# Minimum direct gaps of crystals of space group P3m1 that contain carbon

For 7 crystals of space group P3m1 that contain carbon, the minimum direct gaps were calculated with HSE06. The calculations were run in the unnamed code, and the results are collected in the table below. The geometries used here come from an earlier relaxation with PBEsol. Unlike the other columns, the mean atomic mass comes from the formula alone.

\begin{tabular}{lrr}
\hline
crystal & minimum direct gap (eV) & mean atomic mass (u) \\
\hline
In2CS & 0.47 & 68 \\
HfSi3C4 & 1.58 & 39 \\
Si3CO8 & 6.94 & 19 \\
Si7PbC8 & 1.65 & 31 \\
SiC & 4.13 & 20 \\
ZrSi3C4 & 1.10 & 28 \\
TiSi3C4 & 1.81 & 23 \\
\hline
\end{tabular}

Where the minimum direct gap is larger, the mean atomic mass is mostly lower. The tendency does not hold for HfSi3C4 and ZrSi3C4: HfSi3C4 has the larger minimum direct gap, 1.58 eV against 1.10 eV, but a higher mean atomic mass, 39 u against 28 u. In the sequence TiSi3C4 1.81 eV, ZrSi3C4 1.10 eV, HfSi3C4 1.58 eV, the minimum direct gap does not change monotonically. The minimum direct gap ranges from 0.47 eV for In2CS to 6.94 eV for Si3CO8.